### Table of density, formation energy, band gap and volume per atom for crystals of space group Imm2 that contain tellurium

The table below lists the density, formation energy, band gap and volume per atom of 7 crystals of space group Imm2 that contain tellurium, calculated with r2SCAN in the unnamed plane-wave code.

```
crystal      density (g/cm³)  formation energy (eV/atom)  band gap (eV)  volume per atom (Å³)
Mg2CdWTe6              4.807                       -0.17          0.000                  38.4
MgZnHgTe3              5.727                       -0.59          1.119                  32.5
Zn4CdTeSe4             5.434                       -0.75          1.147                  25.0
Ag2GeTeS2              5.256                       -0.24          0.404                  25.3
ZnCd4Te5               5.662                       -0.56          1.219                  33.8
Cu2GeTe3               6.012                       -0.12          0.000                  26.8
Zn2CdHg2Te5            6.538                       -0.40          0.493                  32.6
```

Averaged over the 4 crystals that contain zinc, the band gap is 0.995 eV. The remaining crystals average 0.135 eV. The formation energy and the band gap broadly move in opposite directions: crystals with a higher formation energy mostly show a smaller band gap. For ZnCd4Te5 and MgZnHgTe3 the pattern is reversed: ZnCd4Te5 has the higher formation energy (-0.56 eV/atom vs -0.59 eV/atom) but the larger band gap (1.219 eV vs 1.119 eV).